**Crystals of space group Pa-3 and their density and mean nearest-neighbour distance**

Here we collect the density and mean nearest-neighbour distance of 11 crystals of space group Pa-3. The values come from calculations with WC, run in SIESTA 5.4.2. Unlike the other columns, the mean atomic mass is not computed. It is fixed by the formula.

```
crystal,mean atomic mass (u),density (g/cm³),mean nearest-neighbour distance (Å)
PtN2,74,13.22,1.6590
PtBi2,204,13.08,2.8006
PtSb2,146,10.53,2.7006
PtAs2,115,10.49,2.4699
PbO2,80,9.84,2.2231
OsS2,85,9.49,2.3006
RuTe2,119,8.80,2.6694
FeS2,40,5.20,2.2180
AlSb,74,4.59,2.6619
MgO2,19,3.24,1.6967
MgH2,9,1.59,1.9606
```

In this table, the mean nearest-neighbour distance of PtBi2 is the largest, at 2.8006 Å. That of PtN2 is the smallest, at 1.6590 Å. The mean atomic mass and the mean nearest-neighbour distance tend to rise together. A higher mean atomic mass usually goes with a larger mean nearest-neighbour distance. PtN2 and MgH2 break the pattern. The mean atomic mass is 74 u for PtN2 and 9 u for MgH2. The mean nearest-neighbour distance is 1.6590 Å for PtN2 and 1.9606 Å for MgH2, so that of PtN2 is smaller. In the series PtAs2 2.4699 Å, PtSb2 2.7006 Å, PtBi2 2.8006 Å, one element moves down its group. The mean nearest-neighbour distance increases with each step.